This table holds the maximum atomic spin moment and gap between filled and empty levels of 8 point defects in crystals that contain tellurium. All values were computed in GPAW 26.7.0 at the PBEsol level. Before these calculations, the structures had been relaxed with r2SCAN.

| crystal | crystal structure | defect | max. spin moment of an atom (μB) | gap between filled and empty levels (eV) |
|---|---|---|---|---|
| AlInCdTe4 | I-4 | Cd vacancy, cell of 34 atoms | 0.00 | 0.000 |
| ZnCd5Te5S | P3m1 | Cd vacancy (site 4 of 5), cell of 35 atoms | 0.00 | 0.000 |
| Mg4TeSe3 | P-43m | Mg vacancy, cell of 31 atoms | 0.24 | 0.000 |
| BeTeO4 | I-4 | Au-doped, cell of 30 atoms | 0.45 | 0.368 |
| SnSb2Te4 | – | Ti-doped, sheet, cell of 28 atoms | 0.71 | 0.000 |
| ZnTe | zinc blende | Ti-doped, cell of 32 atoms | 1.28 | 0.061 |
| CdCuAgSiTe4 | I-4 | V-doped, cell of 40 atoms | 1.34 | 0.115 |
| GeTe | R3m | V-doped, cell of 32 atoms | 2.45 | 0.284 |

As a tendency, the crystals with the larger maximum atomic spin moments are also those with the larger gaps between filled and empty levels, with some exceptions. Compare Ti-doped ZnTe and Au-doped BeTeO4: the maximum atomic spin moment is 1.28 μB for Ti-doped ZnTe and 0.45 μB for Au-doped BeTeO4, while the gap between filled and empty levels is 0.061 eV and 0.368 eV. So here the larger maximum atomic spin moment goes with the smaller gap between filled and empty levels.